# Computed electron–phonon coupling constant and density of states near the Fermi level of crystals that contain titanium

Listed are 12 crystals that contain titanium with their electron–phonon coupling constant and density of states near the Fermi level, all calculated with r2SCAN as implemented in the unnamed plane-wave code.

| crystal | structure | electron–phonon coupling λ | DOS within 0.2 eV of the Fermi level (states/eV per atom) |
|---|---|---|---|
| Ti4CN2 | I-4m2 | 0.74 | 0.7 |
| ZrTiIrMo | F-43m | 0.73 | 0.8 |
| TiNb2C3 | P-3m1 | 0.73 | 0.3 |
| TiAl5Cu | P4/mmm | 0.53 | 0.6 |
| TiIr3 | I4/mmm | 0.51 | 0.7 |
| Ti3MoN4 | P-6m2 | 0.50 | 0.6 |
| TiAlWC | P6_3mc | 0.42 | 0.4 |
| TiGe2 | P6_222 | 0.38 | 0.4 |
| TiTaV2Ge2 | P4mm | 0.29 | 0.4 |
| TiNbAl4 | Amm2 | 0.25 | 0.4 |
| BaSrTiNbO6 | F-43m | 0.19 | 0.2 |
| TiNb2Si2 | P4/mbm | 0.16 | 0.2 |

Among these crystals, the largest electron–phonon coupling constant belongs to Ti4CN2 and the smallest electron–phonon coupling constant to TiNb2Si2. The density of states near the Fermi level tends to follow the electron–phonon coupling constant: a larger electron–phonon coupling constant usually comes with a higher density of states near the Fermi level. TiNb2C3 and Ti3MoN4 go against this tendency: TiNb2C3 has the larger electron–phonon coupling constant (0.73 against 0.50), yet its density of states near the Fermi level is lower (0.3 states/eV per atom against 0.6 states/eV per atom). Averaged over the 3 crystals that contain carbon, the electron–phonon coupling constant is 0.63, compared with 0.39 for the rest.